For 8 crystals that contain iodine, we calculated the formation energy, density, volume per atom and band gap with HSE06, using VASP 6.6.1, and collect the results here.

| crystal | formation energy (eV/atom) | density (g/cm³) | volume per atom (Å³) | band gap (eV) |
|---|---|---|---|---|
| CsCaI3 (Cmcm) | −1.842 | 4.034 | 45.6 | 4.62 |
| Cs2Pb2I3Br3 (Pmc2_1) | −1.331 | 4.912 | 44.0 | 3.42 |
| Cs4Pb4I9Br3 (Pm) | −1.272 | 4.976 | 45.8 | 3.25 |
| CsPbI3 (Cmcm) | −1.206 | 5.014 | 47.7 | 3.14 |
| Cd2CuAg3I8 (C2) | −0.617 | 5.026 | 38.4 | 2.80 |
| CsPbI3 (Pnma) | −1.217 | 5.038 | 47.5 | 3.25 |
| Cd2Cu3AgI8 (C2) | −0.603 | 5.119 | 35.7 | 2.68 |
| AgHgSI (Pmma) | −0.351 | 6.365 | 30.5 | 2.27 |

In this set, the density is highest for AgHgSI (6.365 g/cm³) and lowest for CsCaI3 (4.034 g/cm³). Crystals with a higher formation energy tend to have a higher density as well. CsPbI3 (Cmcm) runs against this trend: its formation energy is higher than that of CsPbI3 (Pnma) (−1.206 eV/atom against −1.217 eV/atom), yet its density, at 5.014 g/cm³, is lower than the 5.038 g/cm³ of CsPbI3 (Pnma). Taken as a group, the 5 crystals that contain caesium have a mean density of 4.795 g/cm³, while the others have one of 5.503 g/cm³.